Calculated with PBE in GPAW, the electron affinity, ionisation energy and minimum direct gap of 6 films that contain phosphorus are collected in the table below. The crystal structures had been relaxed with r2SCAN before these calculations.

```
crystal         crystal structure    film  electron affinity (eV)  ionisation energy (eV)  minimum direct gap (eV)
Cd2PI(11-20)                 P3m1   4.3 Å                     3.3                    5.54                     2.62
Mg2PCl(11-20)               P-6m2   9.0 Å                     3.2                    5.00                     1.81
Al3AsPN(11-20)               P3m1   3.7 Å                     3.7                    5.35                     1.65
Ba2PCl(11-20)                R-3m   9.2 Å                     1.8                    2.98                     1.22
In3SbP2(010)                 Imm2  12.9 Å                     4.1                    4.60                     0.47
Ga3Sb2P(010)                 Imm2   6.2 Å                     4.6                    4.71                     0.41
```

At 2.62 eV, the minimum direct gap of Cd2PI(11-20) is the largest in the set. That of Ga3Sb2P(010), 0.41 eV, is the smallest. The ionisation energy and the minimum direct gap tend to rise together: crystals with a higher ionisation energy mostly show a larger minimum direct gap. With an ionisation energy of 4.71 eV, Ga3Sb2P(010) exceeds Ba2PCl(11-20) (2.98 eV) in this respect, yet the minimum direct gap of Ga3Sb2P(010), 0.41 eV, is smaller than that of Ba2PCl(11-20), 1.22 eV.